## Band gap and effective hole mass of crystals of space group Cm

The table holds calculated band gap and effective hole mass for 16 crystals of space group Cm. The method was LAK, and the program was VASP 6.6.1. The structures used here come from an earlier relaxation with r2SCAN. The mean atomic mass was worked out from the formula. It is not a result of the calculations.

| crystal | band gap (eV) | hole mass (mₑ) | mean atomic mass (u) |
|---|---|---|---|
| MgZnSiO4 | 3.217 | 3.15 | 26 |
| Al2InBN4 | 2.847 | 0.88 | 29 |
| InAlN2 | 1.920 | 1.48 | 42 |
| Al2GaAsP2 | 2.160 | 0.32 | 43 |
| Al5SbAs3P | 1.562 | 0.37 | 51 |
| AlGaSb4N6 | 1.468 | 1.78 | 56 |
| Al3SbAs2 | 1.448 | 0.26 | 59 |
| Al2InBAs4 | 0.472 | 0.27 | 60 |
| MgZnSe2 | 3.042 | 0.50 | 62 |
| In4BP5 | 0.844 | 0.22 | 62 |
| ZrTi2Pb3O9 | 2.760 | 0.60 | 64 |
| Mg6Te4SeS | 0.957 | 0.38 | 64 |
| Si2Sn3 | 0.615 | 0.11 | 82 |
| AlIn5As6 | 0.866 | 0.14 | 88 |
| Ga3In3Sb5As | 0.344 | 0.06 | 103 |
| BiSbTe2S | 0.861 | 0.49 | 124 |

Sort the crystals by band gap. The effective hole mass then mostly grows as well. So a larger band gap tends to mean a larger effective hole mass. Not every pair follows the trend. Take MgZnSe2 and AlGaSb4N6, with a band gap of 3.042 eV and 1.468 eV. The effective hole mass values are 0.50 mₑ and 1.78 mₑ. So the effective hole mass of MgZnSe2 is smaller, against the trend.

A similar band gap does not mean a similar effective hole mass. AlGaSb4N6 and Al3SbAs2 show this. Their band gap values are 1.468 eV and 1.448 eV. Their effective hole mass values are 1.78 mₑ and 0.26 mₑ. Split the table in two. The 3 crystals that contain magnesium have a mean band gap of 2.405 eV. The rest have 1.397 eV. Of all the crystals, MgZnSiO4 has the largest band gap. It is 3.217 eV. At the other end stands Ga3In3Sb5As, with 0.344 eV. A calculation like this does not show that a crystal can be made. Some of these crystals exist only on paper.